The table lists 7 crystals that contain arsenic with their density, maximum atomic spin moment and mean nearest-neighbour distance. All values come from PBEsol calculations run in VASP.

```
crystal            density (g/cm³)  max. spin moment of an atom (μB)  mean nearest-neighbour distance (Å)
LiFeAsO4 (Pnma)              4.354                             3.590                               1.8180
Mn2CuAsSe4 (Cm)              5.204                             3.890                               2.4045
KFe2As2 (I4/mmm)             5.296                             0.812                               2.5132
Fe2AsCl (P-6m2)              5.989                             1.868                               2.3865
LaCrAsO (P4/nmm)             6.569                             2.195                               2.3882
TbSnAs (P-6m2)               7.990                             5.613                               2.9337
EuAgAs (P6_3/mmc)            8.325                             6.582                               2.7932
```

In the table, TbSnAs has the largest mean nearest-neighbour distance. That value is 2.9337 Å. At the other end sits LiFeAsO4, with 1.8180 Å. Now compare the density with the mean nearest-neighbour distance. Crystals whose density is higher mostly have a larger mean nearest-neighbour distance too. This is a tendency, not a strict rule. Not every pair follows this. For Fe2AsCl, the density is 5.989 g/cm³, above the 5.204 g/cm³ of Mn2CuAsSe4. But the mean nearest-neighbour distance of Fe2AsCl is 2.3865 Å, which is smaller than the 2.4045 Å of Mn2CuAsSe4.